**Calculated band gap and electron affinity of films that contain hydrogen**

For 7 films that contain hydrogen, the band gap and electron affinity below were calculated with r2SCAN in GPAW 26.7.0. All crystal structures had first been relaxed with PBE.

| crystal | crystal structure | film | band gap (eV) | electron affinity (eV) |
|---|---|---|---|---|
| ScH2Cl(11-20) | P6/mmm | 7.1 Å | 1.51 | 4.12 |
| BaSrH4(101) | P4/mmm | 14.1 Å | 1.54 | 2.71 |
| SrH2(311) | fluorite | 10.6 Å | 2.22 | 1.88 |
| KBH4(110) | F-43m | 9.4 Å | 6.08 | 0.74 |
| RbKH2(11-20) | R-3m | 8.3 Å | 2.95 | 0.54 |
| Rb5H4Cl(001) | I4/mmm | 6.2 Å | 3.37 | 0.40 |
| CsH(110) | CsCl type | 10.9 Å | 2.60 | 0.39 |

Of these, ScH2Cl(11-20) has the largest electron affinity (4.12 eV) and CsH(110) the smallest electron affinity (0.39 eV). Where the band gap is larger, the electron affinity tends to be smaller. Compare KBH4(110) and CsH(110): KBH4(110) has the larger band gap (6.08 eV, 2.60 eV), but the larger electron affinity (0.74 eV, 0.39 eV).